Calculated mean nearest-neighbour distance and ionisation energy of films that contain copper

This table summarises the mean nearest-neighbour distance and ionisation energy of 11 films that contain copper. The values are not measured but were calculated with PBEsol in the unnamed plane-wave code.

<table>
<tr><th>crystal</th><th>crystal structure</th><th>film</th><th>mean nearest-neighbour distance (Å)</th><th>ionisation energy (eV)</th></tr>
<tr><td>Li3Cu2Br5(001)</td><td>–</td><td>14 Å, Cu at the surface</td><td>2.572</td><td>4.863</td></tr>
<tr><td>MgZn2CuO4(110)</td><td>–</td><td>8 Å, Mg at the surface</td><td>1.928</td><td>4.502</td></tr>
<tr><td>Cu2SiTe3(100)</td><td>Imm2</td><td>4.2 Å</td><td>2.464</td><td>4.598</td></tr>
<tr><td>Li4CuAuSb2(11-20)</td><td>R3m</td><td>9.0 Å</td><td>2.619</td><td>3.392</td></tr>
<tr><td>SrCaCu2P2(11-20)</td><td>P-3m1</td><td>6.0 Å</td><td>2.465</td><td>3.906</td></tr>
<tr><td>CaCu2S2(11-20)</td><td>P-3m1</td><td>15.4 Å</td><td>2.382</td><td>3.978</td></tr>
<tr><td>AlCuO2(10-10)</td><td>P6_3/mmc</td><td>9.9 Å</td><td>1.848</td><td>4.904</td></tr>
<tr><td>TiCdCu2S4(100)</td><td>I-42m</td><td>13.6 Å</td><td>2.260</td><td>6.244</td></tr>
<tr><td>Nb2Cu3O8(010)</td><td>P-1</td><td>4.8 Å</td><td>1.853</td><td>7.750</td></tr>
<tr><td>CuWO4(001)</td><td>P2/c</td><td>5.0 Å</td><td>1.795</td><td>7.160</td></tr>
<tr><td>InCuSe2(110)</td><td>I-42d</td><td>10.2 Å</td><td>2.411</td><td>5.013</td></tr>
</table>

At the extremes of the table are Nb2Cu3O8(010), whose ionisation energy of 7.750 eV is the highest ionisation energy listed, and Li4CuAuSb2(11-20), whose ionisation energy of 3.392 eV is the lowest ionisation energy. A larger mean nearest-neighbour distance is, for the most part, accompanied by a lower ionisation energy. Li3Cu2Br5(001) departs from this tendency. Its mean nearest-neighbour distance is larger than that of CaCu2S2(11-20) (2.572 Å against 2.382 Å), yet its ionisation energy is higher (4.863 eV against 3.978 eV). The comparison of InCuSe2(110) with MgZn2CuO4(110) likewise departs from the trend. Here InCuSe2(110) exhibits the larger mean nearest-neighbour distance (2.411 Å versus 1.928 Å), yet its ionisation energy of 5.013 eV is higher than the 4.502 eV found for MgZn2CuO4(110). Separating out the 4 crystals that contain oxygen gives a mean ionisation energy of 6.079 eV for this group and 4.571 eV for the others.